**Crystals of space group P3m1 that contain selenium and their density, band gap and lattice parameter a**

The table below holds 8 crystals of space group P3m1 that contain selenium. Its columns give the density, band gap and lattice parameter a. The values come from calculations with MS2 in GPAW.

```
crystal    density (g/cm³)  band gap (eV)  a (Å)
Hg3Te2Se             7.928          0.000  4.525
Cd3Te2Se             5.758          0.626  4.505
Cd2TeSe              5.722          0.564  4.454
Mg3Te2Se             3.621          2.540  4.444
ZnCdHgSe3            6.379          0.274  4.215
Zn3Te2Se             5.626          0.954  4.197
MgZnSeS              3.662          2.217  3.998
MgBeSe2              3.695          3.367  3.893
```

- Crystals with a larger band gap mostly have a smaller lattice parameter a. This is a tendency, not a strict rule.
- An exception appears with Cd3Te2Se and ZnCdHgSe3. Of the two, Cd3Te2Se has the larger band gap: 0.626 eV versus 0.274 eV. Its lattice parameter a, however, is larger: 4.505 Å versus 4.215 Å.
- Of all crystals in the table, Hg3Te2Se has the largest lattice parameter a, at 4.525 Å. The smallest lattice parameter a belongs to MgBeSe2, at 3.893 Å.
- Among the crystals that contain tellurium, 5 in all, the mean lattice parameter a is 4.425 Å. Among the remaining ones it is 4.035 Å.
- In Zn3Te2Se 4.197 Å, Cd3Te2Se 4.505 Å, Hg3Te2Se 4.525 Å, one element moves down its group. At each step the lattice parameter a increases.